**Maximum atomic spin moment and gap between filled and empty levels of hydrogen interstitials**

Calculated values of the maximum atomic spin moment and gap between filled and empty levels follow for 8 hydrogen interstitials. The method is r2SCAN, and the program is VASP.

```
crystal    crystal structure                            defect  max. spin moment of an atom (μB)  gap between filled and empty levels (eV)
Al2InSb3               I-4m2  H interstitial, cell of 31 atoms                             0.215                                      0.38
BaMn2Sb2              I4/mmm  H interstitial, cell of 26 atoms                             4.151                                      0.28
Ba2MnMoO6              Fm-3m  H interstitial, cell of 31 atoms                             4.414                                      0.00
K6Si2O7               P2_1/c  H interstitial, cell of 31 atoms                             0.115                                      0.50
LaYGeO5                   Pc  H interstitial, cell of 33 atoms                             0.198                                      1.08
AlBN2                 Pmc2_1  H interstitial, cell of 65 atoms                             0.295                                      1.59
NaYbS2                  R-3m  H interstitial, cell of 29 atoms                             0.208                                      0.93
MnCdSe2                   Cm  H interstitial, cell of 33 atoms                             4.396                                      1.19
```

Highest value of gap between filled and empty levels: the H interstitial in AlBN2, 1.59 eV. Lowest value: the H interstitial in Ba2MnMoO6, 0.00 eV. Sorting by the maximum atomic spin moment does not give any clear pattern in the gap between filled and empty levels. Compare the H interstitial in Ba2MnMoO6 and the H interstitial in MnCdSe2: maximum atomic spin moment 4.414 μB and 4.396 μB, gap between filled and empty levels 0.00 eV and 1.19 eV. The first pair is close, the second is not.